**Calculated mean nearest-neighbour distance, surface energy, density of states near the Fermi level and work function for films with (10-10) faces**

Calculations with PBE in VASP 6.6.1 gave the mean nearest-neighbour distance, surface energy, density of states near the Fermi level and work function of the 7 films with (10-10) faces listed here.

```
crystal         crystal structure    film  mean nearest-neighbour distance (Å)  surface energy (J/m²)  DOS within 0.2 eV of the Fermi level (states/eV per atom)  work function (eV)
NiS(10-10)              NiAs type  11.9 Å                                 2.34                    0.4                                                       0.72                5.38
MgAl(10-10)                  R-3m   8.8 Å                                 2.87                    0.7                                                       0.44                3.77
Lu(10-10)                     hcp  18.2 Å                                 3.37                    1.1                                                       1.73                3.47
Zr2NbN3(10-10)              P-3m1   8.4 Å                                 2.13                    2.3                                                       0.59                3.72
Zr2HfN3(10-10)              P-3m1  11.2 Å                                 2.18                    2.4                                                       0.37                3.80
ZrTiN2(10-10)                R-3m   3.6 Å                                 2.05                    2.5                                                       0.71                3.70
WC(10-10)               NiAs type   5.1 Å                                 2.12                    2.6                                                       0.74                4.72
```

Lu(10-10) showed the largest mean nearest-neighbour distance in the table (3.37 Å), while the smallest mean nearest-neighbour distance, 2.05 Å, was found for ZrTiN2(10-10). The crystals with the higher surface energy generally had the smaller mean nearest-neighbour distance. Not every crystal followed this tendency. Lu(10-10), with a surface energy of 1.1 J/m², had a higher surface energy than NiS(10-10) (0.4 J/m²), yet its mean nearest-neighbour distance of 3.37 Å was larger than the 2.34 Å of NiS(10-10).